**Computed distance to the site's neighbours and change in volume per atom of point defects in crystals that contain aluminium**

We calculated distance to the site's neighbours and change in volume per atom for 18 point defects in crystals that contain aluminium with PBEsol in VASP 6.6.1, and the results are collected in the table below.

| crystal | crystal structure | defect | mean distance to neighbours (Å) | change in volume (%) |
|---|---|---|---|---|
| GaAlN2 | P3m1 | 6.25% O | 1.969 | 1.114 |
| Ba5Al5Pb | P-6m2 | Ga-doped, cell of 33 atoms | 2.682 | −0.434 |
| ScAl2InO6 | R3 | Co-doped, cell of 40 atoms | 1.929 | −0.281 |
| Al2Ga4As3N3 | P3m1 | Zn-doped, cell of 36 atoms | 2.185 | −0.846 |
| AlGaO3 | Cm | 16.7% N | 1.905 | 2.377 |
| Al2Cu | CdI2 type | Pd-doped, cell of 27 atoms | 2.719 | 0.266 |
| AlGaIn2Sb4 | I-42m | Mg-doped, cell of 32 atoms | 2.765 | 0.853 |
| AlGaIn2O6 | R3 | 12.5% Zn | 2.135 | −0.961 |
| LaAlSi | I4_1md | Zn-doped, cell of 30 atoms | 2.438 | 0.702 |
| Zr2Al4C5 | R-3m | 25% Sn | 2.192 | 5.175 |
| Al2InP3 | P3m1 | Ge-doped, cell of 24 atoms | 2.426 | 0.180 |
| Na2LiAlH6 | Fm-3m | Ag-doped, cell of 40 atoms | 1.928 | 3.095 |
| AlInSbAs | P3m1 | 11.1% Sn | 2.673 | 0.947 |
| AlPt3 | P4/mbm | 12.5% Sn | 2.780 | 1.289 |
| Sc4Al3N7 | Immm | 14.3% C | 2.159 | 2.054 |
| Al4GaSb5 | Imm2 | Si-doped, cell of 30 atoms | 2.438 | −1.786 |
| AlN | rock salt | 12.5% Er | 2.197 | 9.556 |
| Al6P5N | P31m | C-doped, cell of 36 atoms | 1.982 | −3.104 |

The largest change in volume per atom in the table belongs to AlN with 12.5% Er, at 9.556 %, and the smallest to C-doped Al6P5N, at −3.104 %. Knowing the change in volume per atom of a crystal here tells you little about its distance to the site's neighbours.